### The effective hole mass and band gap of crystals of space group R3m

Using PBEsol in Quantum ESPRESSO 7.5, we calculated the effective hole mass and band gap of 7 crystals of space group R3m, and the results are collected in the table below. The mean atomic mass in the table is not a calculated result, but follows directly from each formula. PBEsol generally underestimates band gaps compared with measured values. Calculations of this type do not settle whether every crystal listed here can be made, and some of them are purely hypothetical.

| crystal | hole mass (mₑ) | mean atomic mass (u) | band gap (eV) |
|---|---|---|---|
| Al3B4N7 | 0.935 | 16 | 2.89 |
| LiInH2F2 | 0.803 | 27 | 1.98 |
| Ge2SiN4 | 0.683 | 33 | 1.90 |
| MgZn3SeS3 | 0.375 | 49 | 1.58 |
| Zn5Se4S | 0.250 | 67 | 1.28 |
| Ti4NiPt3Ge4 | 0.799 | 94 | 0.84 |
| MgZnCd3Te5 | 0.192 | 106 | 0.84 |

Averaged over the 3 crystals that contain zinc, the band gap is 1.23 eV. For the others, it is 1.90 eV. Where the band gap is larger, the mean atomic mass is usually lower.